**Results for films that contain titanium: mean nearest-neighbour distance, density of states near the Fermi level and work function**

For 7 films that contain titanium, the mean nearest-neighbour distance, density of states near the Fermi level and work function were calculated with PBE using GPAW 26.7.0, and the results are collected in the table below.

| crystal | crystal structure | film | mean nearest-neighbour distance (Å) | DOS within 0.2 eV of the Fermi level (states/eV per atom) | work function (eV) |
|---|---|---|---|---|---|
| TiSi(010) | – | 8 Å, Ti at the surface | 2.64 | 0.9 | 3.60 |
| Ti2Ag(001) | – | 12 Å, Ag at the surface | 2.88 | 1.2 | 3.70 |
| Ti2Nb3C5(001) | – | 11 Å, Ti at the surface | 2.15 | 0.4 | 3.91 |
| TiAl4Cu(010) | Amm2 | 7.9 Å | 2.63 | 0.6 | 4.12 |
| TiTaMo2Si4(100) | – | 8 Å, Ta at the surface | 2.45 | 0.6 | 4.46 |
| TiPdSi2(100) | Pmn2_1 | 5.9 Å | 2.51 | 0.7 | 4.58 |
| TiSiGe(001) | P2/c | 12.1 Å | 2.55 | 0.6 | 4.65 |

At the top of the range for density of states near the Fermi level is Ti2Ag(001), with 1.2 states/eV per atom. At the bottom is Ti2Nb3C5(001), with 0.4 states/eV per atom. Crystals with a higher density of states near the Fermi level tend to have a larger mean nearest-neighbour distance as well, although the trend is not perfect. TiPdSi2(100) and TiAl4Cu(010) go against this tendency. The density of states near the Fermi level is higher for TiPdSi2(100) (0.7 states/eV per atom) than for TiAl4Cu(010) (0.6 states/eV per atom), whereas the mean nearest-neighbour distance of TiPdSi2(100), 2.51 Å, is smaller than that of TiAl4Cu(010), 2.63 Å.